**Crystals of space group Cm compared by shear modulus and minimum optical phonon frequency**

Each row is one of 10 crystals of space group Cm, with its calculated shear modulus and minimum optical phonon frequency. The method was PBEsol, and the program was Quantum ESPRESSO.

```
crystal,shear modulus (GPa),min. optical phonon at Γ (cm⁻¹)
In2Se2S,13,22
Zn3CdSe4,23,38
In3SbAsP,26,44
Al2Se2S,20,51
Zn3CdO4,30,57
AlIn2AsP2,34,59
Al4As3P,40,71
MgZnO2,42,106
AlGaInN3,88,135
YSc2AlN4,122,179
```

Where the minimum optical phonon frequency is higher, the shear modulus is mostly higher too. Al2Se2S breaks the tendency. With 51 cm⁻¹, its minimum optical phonon frequency is higher than the 38 cm⁻¹ of Zn3CdSe4. Its shear modulus of 20 GPa is lower than the 23 GPa of Zn3CdSe4. Averaged over the 3 crystals that contain selenium, the shear modulus is 19 GPa. Over all other crystals it is 55 GPa.